### Calculated outward shift of the neighbours and density of states near the Fermi level of silicon vacancies

This section collects the outward shift of the neighbours and density of states near the Fermi level of 8 silicon vacancies. Every value was obtained from LDA calculations carried out in VASP.

```
crystal     crystal structure                                                      defect  mean outward shift of neighbours (Å)  DOS within 0.4 eV of the Fermi level (states/eV per atom)
Co2NiSi6                P-3m1        Si vacancy (next to 1 Co and 3 Ni), cell of 35 atoms                                -0.016                                                       0.31
WSi2                   I4/mmm                                Si vacancy, cell of 26 atoms                                -0.013                                                       0.33
MnCo2Si               Heusler                                Si vacancy, cell of 31 atoms                                 0.005                                                       0.55
Co3NiSi8                Pm-3m                                Si vacancy, cell of 23 atoms                                 0.009                                                       0.36
TiCoNi2Si2             Pmc2_1  Si vacancy (next to 1 Co, 4 Ni and 4 Ti), cell of 23 atoms                                -0.127                                                       0.81
TiVSi4                   P2/c   Si vacancy (next to 5 Si, 2 Ti and 3 V), cell of 23 atoms                                -0.058                                                       0.44
CoNi3Si8                 Pmmm        Si vacancy (next to 1 Co and 3 Ni), cell of 23 atoms                                 0.033                                                       0.26
Si3GeSnC3                P3m1                  Si vacancy (next to 4 C), cell of 31 atoms                                 0.213                                                       0.16
```

The density of states near the Fermi level ranges from 0.16 states/eV per atom for the Si vacancy in Si3GeSnC3 to 0.81 states/eV per atom for the Si vacancy in TiCoNi2Si2. The density of states near the Fermi level and the outward shift of the neighbours broadly move in opposite directions. Where the density of states near the Fermi level is higher, the outward shift of the neighbours is usually smaller. The trend does not hold for every pair. For the Si vacancy in MnCo2Si the density of states near the Fermi level is 0.55 states/eV per atom, higher than the 0.31 states/eV per atom of the Si vacancy in Co2NiSi6, but the outward shift of the neighbours of the Si vacancy in MnCo2Si is 0.005 Å, which is larger than the -0.016 Å found for the Si vacancy in Co2NiSi6.